Calculated with PBE in VASP: densities for 17 crystals of space group Pnnm. Mean atomic mass is not a calculated result. It follows from the formula.

| crystal | density (g/cm³) | mean atomic mass (u) |
|---|---|---|
| AlH3 | 1.3 | 7.5 |
| MgH2 | 1.4 | 8.8 |
| Al2O3 | 2.5 | 20.4 |
| AlN | 3.1 | 20.5 |
| LiSi2 | 1.9 | 21.0 |
| SiF2 | 2.5 | 22.0 |
| Mg2Cl | 2.0 | 28.0 |
| Be2Br | 3.1 | 32.6 |
| Si2Se | 3.8 | 45.0 |
| Si2I | 3.8 | 61.0 |
| KAs2 | 3.3 | 63.0 |
| Nb2O | 8.2 | 67.3 |
| GeSb2 | 6.3 | 105.4 |
| PtSe2 | 9.1 | 117.7 |
| Sr2W | 5.7 | 119.7 |
| Ta2N | 15.5 | 125.3 |
| W2Sb | 15.2 | 163.1 |

Crystals with a higher density mostly have a higher mean atomic mass, with some exceptions. Compare AlN and Mg2Cl. AlN has a higher density (3.1 g/cm³ vs 2.0 g/cm³), but its mean atomic mass is lower: 20.5 u vs 28.0 u. Although its atoms are heavier, Mg2Cl is less dense than AlN. The reason is its larger volume per atom, 23.7 Å³ against 11.1 Å³. Density is highest for Ta2N (15.5 g/cm³) and lowest for AlH3 (1.3 g/cm³).

With PBE, volumes usually come out slightly above measured values and densities slightly below.